The numbers below are calculated, not measured: maximum atomic spin moments for 11 crystals that contain fluorine, obtained with r2SCAN in VASP. Before these calculations, the structures had been relaxed with a different method, PBE. Unlike the other columns, the mean atomic mass is simply worked out from the formula.

```
crystal                    max. spin moment of an atom (μB)  mean atomic mass (u)
RbMnF3 (cubic perovskite)                              4.63                    39
KMnF3 (cubic perovskite)                               4.63                    30
NaMn7O7F (P3m1)                                        4.53                    34
K2LiFeF6 (P-3m1)                                       4.23                    25
KCrF3 (C2/m)                                           3.73                    30
K2MgCrF6 (I4/mmm)                                      3.71                    27
NaCrF3 (Cmcm)                                          3.69                    26
KFeF3 (cubic perovskite)                               3.67                    30
LiRuF6 (R-3)                                           2.21                    28
KNaNiF4 (I4mm)                                         1.72                    28
NiAgF4 (Cmmm)                                          1.34                    40
```

Averaged over the 3 crystals that contain manganese, the maximum atomic spin moment comes to 4.60 μB, compared with 3.04 μB for the remaining ones. Sorting by mean atomic mass doesn't put the maximum atomic spin moment values in any recognisable order for this table.